**Calculated elastic constant C11, transverse speed of sound and minimum optical phonon frequency of crystals of three elements**

Listed are 9 crystals of three elements together with their elastic constant C11, transverse speed of sound and minimum optical phonon frequency. The values were calculated in SevenNet with SevenNet-l3i5.

| crystal | structure | C11 (GPa) | transverse speed of sound (km/s) | min. optical phonon at Γ (cm⁻¹) |
|---|---|---|---|---|
| Sc3TiO6 | P-62m | 132.7 | 3.3 | 150.8 |
| GaAlP2 | P-4m2 | 143.5 | 3.6 | 123.0 |
| Mo2AlC | P-6m2 | 324.4 | 3.2 | 122.2 |
| AlInMo6 | Pm-3 | 396.9 | 2.8 | 110.0 |
| Ti4CrN5 | I4/m | 423.6 | 4.5 | 81.0 |
| AlInS3 | R32 | 133.1 | 2.7 | 74.2 |
| Ga3Te2S | P-3m1 | 66.9 | 1.6 | 53.3 |
| Zn3Te2S | I-4m2 | 85.0 | 2.1 | 50.9 |
| TiInP2 | P4/mmm | 140.3 | 2.8 | −123.0 |

Among the crystals listed, Ti4CrN5 has the highest elastic constant C11, at 423.6 GPa, and Ga3Te2S the lowest, at 66.9 GPa. Taken as a whole, the data suggest that a higher elastic constant C11 is usually accompanied by a higher transverse speed of sound.

The tendency does not hold for AlInMo6 and Sc3TiO6. With an elastic constant C11 of 396.9 GPa, AlInMo6 exceeds Sc3TiO6 (132.7 GPa) in this respect, but its transverse speed of sound of 2.8 km/s is lower than that of Sc3TiO6, which is 3.3 km/s. Separating the 3 crystals that contain sulfur from the others gives mean elastic constant C11 values of 95.0 GPa and 260.2 GPa respectively.

The table reports phonon frequencies, with imaginary values written as negative numbers. A structure that has one or more of these is not stable in this form.